**Computed values of band gaps for crystals of space group Cc**

In the table that follows, 6 crystals of space group Cc are listed together with their band gaps, as calculated with RPBE in VASP. The crystal structures had been relaxed beforehand with PBEsol. No calculation enters the mean atomic mass, which is fixed by the formula of each crystal.

| crystal | mean atomic mass (u) | band gap (eV) |
|---|---|---|
| Mg2SiGeO6 | 24.5 | 3.8 |
| BaB2S4 | 41.0 | 2.7 |
| TiSiN2O | 24.0 | 2.6 |
| GaAlAs2 | 61.6 | 1.1 |
| In2Ag2GeS6 | 64.6 | 1.0 |
| PtGeO3 | 63.1 | 0.4 |

Crystals with a larger band gap tend to have a lower mean atomic mass. The tendency does not hold for Mg2SiGeO6 and TiSiN2O. Here Mg2SiGeO6 has the larger band gap (3.8 eV, against 2.6 eV for TiSiN2O), but its mean atomic mass, 24.5 u, is higher than the 24.0 u found for TiSiN2O. Of all entries, the band gap of Mg2SiGeO6 is the largest, with 3.8 eV. The band gap of PtGeO3 is the smallest, with 0.4 eV.